Maximum atomic spin moment, density of states near the Fermi level, density and mean nearest-neighbour distance for a set of crystals of two elements

Listed here are 14 crystals of two elements with their maximum atomic spin moment, density of states near the Fermi level, density and mean nearest-neighbour distance, each obtained from a PBE calculation in VASP.

| crystal | structure | max. spin moment of an atom (μB) | DOS within 0.2 eV of the Fermi level (states/eV per atom) | density (g/cm³) | mean nearest-neighbour distance (Å) |
|---|---|---|---|---|---|
| MnO | P4_2/mmc | 3.4 | 0.52 | 5.08 | 1.98 |
| FeO | rock salt | 3.6 | 0.68 | 5.96 | 2.15 |
| Mn4P | Pm-3m | 4.0 | 0.83 | 5.18 | 2.34 |
| Fe5Ni | R-3m | 2.8 | 0.94 | 6.79 | 2.37 |
| FeSe | wurtzite | 3.2 | 1.91 | 5.08 | 2.42 |
| Co4Pd | Immm | 1.8 | 1.11 | 9.56 | 2.44 |
| LuNi5 | P6/mmm | 0.4 | 1.02 | 9.69 | 2.48 |
| Co2Ru | C2/m | 1.4 | 1.55 | 10.18 | 2.52 |
| Ni3Ir | R-3m | 0.7 | 1.78 | 12.58 | 2.52 |
| Fe3Pt2 | I4/mmm | 2.8 | 0.82 | 13.74 | 2.53 |
| CoIr | NiAs type | 1.5 | 1.40 | 16.13 | 2.60 |
| VSe | NiAs type | 2.0 | 0.74 | 6.08 | 2.61 |
| CrPd3 | R-3m | 1.0 | 1.22 | 10.66 | 2.64 |
| MnSe | rock salt | 4.2 | 0.51 | 5.70 | 2.69 |

Among these crystals, MnSe has the largest maximum atomic spin moment (4.2 μB) and LuNi5 the smallest (0.4 μB). Looking across the table, maximum atomic spin moment tends to fall as density rises, although the trend is not strict. The trend does not hold for Fe3Pt2 and LuNi5. Although Fe3Pt2 has the higher density (13.74 g/cm³ against 9.69 g/cm³), its maximum atomic spin moment is larger: 2.8 μB against 0.4 μB. Of the crystals listed, 3 contain manganese. Their mean maximum atomic spin moment is 3.9 μB, while the remaining ones average 1.9 μB.